For 7 crystals of space group Pmm2 that contain sulfur I calculated the density and lattice parameter a with PBE, using SIESTA. The results are in the table. The mean atomic mass needs no calculation beyond the formula itself.

```
crystal     density (g/cm³)  a (Å)  mean atomic mass (u)
Zn2Hg2Te3S             6.63   4.35                   118
ZnHgTeS                6.47   4.21                   106
ZnHgSeS                6.17   4.09                    94
ZnCdSeS                4.79   4.10                    72
CsGaSO                 4.27   3.45                    63
MgCdSeS                3.83   4.24                    62
MgCuSeS                3.62   3.97                    50
```

There is no swap anywhere. The sequence by density matches the sequence by mean atomic mass entry for entry. Zn2Hg2Te3S has the highest density in the table, 6.63 g/cm³, and MgCuSeS has the lowest density, 3.62 g/cm³. Whether every crystal here can actually be made is not something these calculations show. Some are only known on paper.